**Crystals that contain tin: mean nearest-neighbour distance and formation energy**

For each of 14 crystals that contain tin, the table gives mean nearest-neighbour distance and formation energy. The values come from calculations with HSE06, carried out in the unnamed code.

\begin{tabular}{lrr}
\hline
crystal & mean nearest-neighbour distance (Å) & formation energy (eV/atom) \\
\hline
SiSn3 (I-42d) & 2.83 & 0.269 \\
Zn2Sn2Sb3P (C2) & 2.54 & -0.137 \\
SrSnO3 (I4/mcm) & 2.16 & -2.267 \\
ZnSnSb2 (I-42d) & 2.70 & -0.125 \\
Sr2TiSnO6 (I4/m) & 2.09 & -2.770 \\
ZrSnO4 (Pmma) & 2.07 & -2.612 \\
SiSnP2 (I-42d) & 2.40 & 0.071 \\
SrSnO3 (Pnma) & 2.15 & -2.275 \\
InSn3 (I-42d) & 3.01 & 0.090 \\
SnPb3Te4 (Pm-3m) & 3.24 & -0.413 \\
Si3Ge2SnN8 (Cc) & 1.76 & -0.528 \\
Li6SiSn2F18 (P3) & 1.88 & -2.980 \\
GeSn3 (I-42d) & 2.89 & 0.180 \\
Zr4TiSn3O16 (Pmm2) & 2.05 & -2.783 \\
\hline
\end{tabular}

A higher formation energy mostly goes with a larger mean nearest-neighbour distance in this set. The tendency does not hold in every case. Compare Si3Ge2SnN8 and Sr2TiSnO6: the former has the higher formation energy (-0.528 eV/atom against -2.770 eV/atom), but its mean nearest-neighbour distance is smaller (1.76 Å against 2.09 Å). The mean nearest-neighbour distance is largest for SnPb3Te4 (3.24 Å) and smallest for Si3Ge2SnN8 (1.76 Å).

These results do not indicate whether every crystal listed can be made. Some of them exist only on paper.